## Calculated density and band gap of crystals of four elements

Using VASP 6.6.1, we computed the density and band gap of 11 crystals of four elements at the PBE level. The results are listed in the table.

| crystal | density (g/cm³) | band gap (eV) |
|---|---|---|
| Sr2MnRePb4 (I-4m2) | 8.803 | 0.00 |
| ScCuW2O8 (P2) | 7.117 | 0.86 |
| Co2PdRuGe4 (Pm) | 8.768 | 0.00 |
| LaLuSc2O6 (R32) | 6.377 | 3.77 |
| AlAuPt10P2 (Pmmm) | 16.962 | 0.00 |
| YZrCo6B4 (P6/mmm) | 7.529 | 0.00 |
| LuScIn2N4 (Cm) | 8.163 | 1.10 |
| RbKAu6S4 (Cm) | 6.833 | 1.31 |
| BaSrZr2O6 (P4/mmm) | 5.621 | 3.21 |
| Mg2Cd3Te4S (Cm) | 4.675 | 1.12 |
| K2VAgS4 (Fddd) | 2.774 | 1.31 |

Separating the 3 crystals that contain oxygen from the rest gives mean values of the band gap of 2.61 eV and 0.60 eV, respectively. In general, the density decreases as the band gap increases, so that a larger band gap mostly goes with a lower density. This trend is not without exceptions. LaLuSc2O6 has a larger band gap than K2VAgS4 (3.77 eV against 1.31 eV), yet its density is higher (6.377 g/cm³ against 2.774 g/cm³).

It is well established that PBE tends to give band gaps smaller than those measured. Calculations of this kind do not show whether all of these crystals can be made, and some of them exist only on paper.